The table below lists the transverse speed of sound, elastic constant C44 and longitudinal speed of sound of 15 crystals that contain aluminium. All values were calculated with PBE in the unnamed code.

| crystal | transverse speed of sound (km/s) | C44 (GPa) | longitudinal speed of sound (km/s) |
|---|---|---|---|
| AlGa2In2Sb5 (R3m) | 2.13 | 21.15 | 3.761 |
| GaAlSb2 (R3m) | 2.49 | 25.61 | 4.270 |
| TaAlCu2 (P4mm) | 2.58 | 110.50 | 4.918 |
| AlRh (P3m1) | 2.82 | 33.66 | 5.497 |
| AlInAsP (P3m1) | 2.84 | 27.61 | 5.088 |
| AlNi2O4 (spinel) | 3.00 | 82.26 | 7.139 |
| Al2CdS4 (spinel) | 3.10 | 52.93 | 5.959 |
| ScAlIn2O6 (R3) | 3.59 | 68.67 | 6.877 |
| LaAl2GaO6 (R3) | 3.79 | 64.41 | 7.094 |
| AlCo2O4 (spinel) | 3.90 | 84.19 | 7.717 |
| Y2Al8Co (P4/mmm) | 4.21 | 64.50 | 6.806 |
| LiAl2Co (Heusler) | 4.21 | 104.62 | 7.156 |
| CaLaAl2O6 (Fm-3m) | 4.36 | 105.47 | 7.754 |
| CaHfAl2O6 (P4/mmm) | 4.62 | 134.98 | 7.780 |
| Sc4AlN5 (R-3m) | 5.89 | 138.01 | 9.743 |

Where the longitudinal speed of sound is higher, the transverse speed of sound is mostly higher too. The tendency does not hold for AlNi2O4 and Y2Al8Co. Of the two, AlNi2O4 has the higher longitudinal speed of sound, at 7.139 km/s compared with 6.806 km/s. Its transverse speed of sound, however, is lower: 3.00 km/s compared with 4.21 km/s. A mean transverse speed of sound of 2.80 km/s is found for the 3 crystals that contain gallium. The rest of the table gives a mean of 3.76 km/s.